## Calculated gap between filled and empty levels, maximum atomic spin moment and change in volume per atom of point defects in crystals that contain oxygen

Listed here are the gap between filled and empty levels, maximum atomic spin moment and change in volume per atom of 11 point defects in crystals that contain oxygen. Each value was computed with BEEF-vdW in VASP.

| crystal | crystal structure | defect | gap between filled and empty levels (eV) | max. spin moment of an atom (μB) | change in volume (%) |
|---|---|---|---|---|---|
| ZnSiO3 | R-3 | In-doped, cell of 40 atoms | 0.00 | 0.09 | 3.956 |
| TiO2 | I4_1/amd | Y-doped, cell of 54 atoms | 0.08 | 0.16 | 2.504 |
| Y2Si2O7 | C2/m | Sr-doped, cell of 33 atoms | 0.00 | 0.16 | 2.607 |
| HfO2 | Pca2_1 | 12.5% Y | 0.00 | 0.16 | 2.767 |
| LaGaO3 | R-3c | Pb-doped, cell of 40 atoms | 0.07 | 0.26 | 4.734 |
| SiO2 | P3_221 | Cd-doped, cell of 54 atoms | 0.10 | 0.33 | 3.033 |
| MgAl2O4 | Cmcm | P-doped, cell of 70 atoms | 1.18 | 0.36 | 2.959 |
| LiTaO3 | R3c | 12.5% Ga | 0.37 | 0.47 | -0.117 |
| GaInO3 | P6_3/mmc | Ni-doped, cell of 40 atoms | 0.00 | 0.75 | -0.250 |
| WO3 | P4/ncc | Lu-doped, cell of 32 atoms | 0.00 | 0.85 | 7.046 |
| MgO | rock salt | Ti-doped, cell of 54 atoms | 0.00 | 1.59 | 0.692 |

The change in volume per atom is largest for Lu-doped WO3 (7.046 %) and smallest for Ni-doped GaInO3 (-0.250 %). In this table, the maximum atomic spin moment does not clearly track the change in volume per atom.